The effective electron masses of the 11 crystals of three elements in the following table are calculated values, obtained with WC as implemented in FLEUR MaX-R8.1. Before these calculations, all structures were relaxed with PBE. Unlike the other columns, the mean atomic mass is derived from the formula rather than calculated.

| crystal | mean atomic mass (u) | electron mass (mₑ) |
|---|---|---|
| Ge2PbTe3 (P-3m1) | 123 | 0.1 |
| GeSnO4 (Cmmm) | 43 | 0.2 |
| RbPbBr3 (cubic perovskite) | 106 | 0.2 |
| ScIn3O6 (R32) | 49 | 0.2 |
| Si2PbC3 (Imm2) | 50 | 0.3 |
| HfGeO4 (Cmmm) | 53 | 0.3 |
| K4SnS4 (P-43m) | 45 | 0.4 |
| PbClF (P4/nmm) | 87 | 0.5 |
| Li2HCl (P4/mbm) | 13 | 0.5 |
| ScBiO3 (R3c) | 60 | 0.7 |
| ZrHfO4 (P-4m2) | 56 | 0.9 |

- Of all the crystals in the table, ZrHfO4 shows the largest effective electron mass (0.9 mₑ) and Ge2PbTe3 the smallest (0.1 mₑ).
- Within this set, knowing the effective electron mass of a crystal says little about its mean atomic mass.
- The 3 crystals that contain germanium have a mean effective electron mass of 0.2 mₑ, while the remaining ones average 0.5 mₑ.